## Comparing change in volume per atom, maximum gap near the Fermi level and substitution energy among point defects in crystals that contain mercury

For 12 point defects in crystals that contain mercury, the change in volume per atom, maximum gap near the Fermi level and substitution energy were computed with r2SCAN. The program used was the unnamed code. The table summarises the results.

```
crystal      crystal structure                                                                 defect  change in volume (%)  max. gap near the Fermi level (eV)  substitution energy (eV)
Mg2Zn2HgSe5              I-4m2                                              P-doped, cell of 50 atoms                 -0.28                                1.40                     3.173
Cd5HgS6                   P3m1                                             Sb-doped, cell of 36 atoms                  1.83                                0.65                     2.900
MgHgTeSe                   R3m                                              P-doped, cell of 28 atoms                 -1.26                                0.80                     1.994
Zn2CdHgS4                 P3m1                                             Cu-doped, cell of 32 atoms                 -0.92                                1.12                     1.873
CdHgTeS                  P-4m2                                              P-doped, cell of 32 atoms                 -0.40                                0.22                     1.540
HgTe                    P3_221  Sb-doped, +2.25% biaxial strain in the (0001) plane, cell of 24 atoms                 -1.16                                0.63                     0.918
HgP4                    P2_1/c                                             Si-doped, cell of 30 atoms                 -0.49                                0.77                     0.632
Zn3Hg2Se5                  R3m                                             Cd-doped, cell of 30 atoms                  1.58                                0.21                     0.088
MgCd2Hg2Te5              I-4m2                                             Se-doped, cell of 30 atoms                 -1.18                                0.64                    -0.054
Cu2HgSiTe4               I-42m                                             Zn-doped, cell of 40 atoms                 -1.00                                0.35                    -0.606
Ga2HgS4                    I-4                                             Al-doped, cell of 35 atoms                 -0.27                                2.11                    -0.837
CdHg2Te3                    C2                                             Mg-doped, cell of 24 atoms                 -2.06                                1.00                    -1.387
```

Among these crystals, the maximum gap near the Fermi level is largest for Al-doped Ga2HgS4 and smallest for Cd-doped Zn3Hg2Se5, with values of 2.11 eV and 0.21 eV respectively. The substitution energy does not follow the maximum gap near the Fermi level in any clear way here. Although Sb-doped Cd5HgS6 and Se-doped MgCd2Hg2Te5 have almost equal maximum gap near the Fermi level, 0.65 eV and 0.64 eV, their values of substitution energy are clearly different, 2.900 eV and -0.054 eV. Each defect is neutral, and its energy is taken relative to the pure elements, with which atoms are exchanged.